Band gaps across crystals of three elements

Take 14 crystals of three elements. Their band gaps were worked out with HSE06 in Quantum ESPRESSO 7.5, and that is what the table shows. Before any of this, the structures had been relaxed with a different method, r2SCAN. The mean atomic mass is just the formula worked out, not something the calculations produce.

```
crystal         structure  band gap (eV)  mean atomic mass (u)
B2PN                  R3m          1.278                 16.65
Sc3AlN4            P2_1/m          1.300                 27.23
MgAgF3   cubic perovskite          4.094                 37.83
YTaO4                Cmmm          3.884                 55.64
Na2BrCl            P4/nmm          5.689                 40.33
BaTiO3               P4mm          3.270                 46.64
ZrHfO4               Pmmn          5.864                 55.62
CaCd3F8             Pm-3m          5.704                 44.11
TiSi3O8              P3m1          6.045                 21.68
MgZn3O4             P-4m2          2.793                 35.56
YAuO2            P6_3/mmc          3.719                 79.47
NaIrS2              P-3m1          2.236                 69.83
Li3PO4               Pnma          7.815                 14.47
Ba2CdO3              Pnma          3.249                 72.51
```

Li3PO4 comes out with the largest band gap in the table, 7.815 eV, while B2PN has the smallest, 1.278 eV. If you try to line up the band gaps against the mean atomic masses, no clear pattern comes out for these crystals.